### Table of calculated band gaps: crystals of space group I-42m

The following table gives the band gaps of 8 crystals of space group I-42m, as calculated in VASP with HSE06. The calculations were performed on crystal structures previously relaxed with r2SCAN. The mean atomic mass in the table is not a result of the calculations. It follows directly from the formula.

```
crystal,mean atomic mass (u),band gap (eV)
Au2HgSiTe4,142,0.00
Cu2HgPbTe4,131,0.00
CdCu2GeTe4,103,0.68
Cu3SbSe4,79,0.00
Zn2GaCuS4,49,2.65
AlGaCu2S4,44,2.20
Si7Sn,39,1.02
Si7C,26,0.98
```

Taking the 3 crystals that contain tellurium as one group, their mean band gap is 0.23 eV. The remaining crystals have a mean of 1.37 eV. The mean atomic mass and the band gap mostly move in opposite directions. A crystal with a higher mean atomic mass usually has a smaller band gap. Comparing Zn2GaCuS4 with Si7C shows an exception. The mean atomic mass of Zn2GaCuS4 is higher (49 u against 26 u), while its band gap is larger (2.65 eV against 0.98 eV).